### Summary of elastic constant C44 and maximum atomic spin moment across crystals of space group P4/mmm

Below are elastic constant C44 and maximum atomic spin moment of 7 crystals of space group P4/mmm. All values come from PBEsol calculations run in VASP 6.6.1.

```
crystal    C44 (GPa)  max. spin moment of an atom (μB)
Mn2FeNi       138.81                             2.800
Sr2MnFeO6     112.73                             2.791
CoRu          233.46                             0.375
CoNi2Pt3      137.55                             1.878
Mn2CoNi       114.94                             3.173
Co5Pd         150.27                             1.699
Co3Cu         143.15                             1.577
```

The elastic constant C44 is highest for CoRu and lowest for Sr2MnFeO6, at 233.46 GPa and 112.73 GPa. The elastic constant C44 tends to fall as the maximum atomic spin moment rises, with some exceptions. Not every pair follows this. For Mn2FeNi the maximum atomic spin moment is 2.800 μB, for Sr2MnFeO6 it is 2.791 μB, yet the elastic constant C44 of Mn2FeNi, at 138.81 GPa, is higher than the 112.73 GPa of Sr2MnFeO6. The 3 crystals that contain manganese have a mean elastic constant C44 of 122.16 GPa. The others average 166.11 GPa.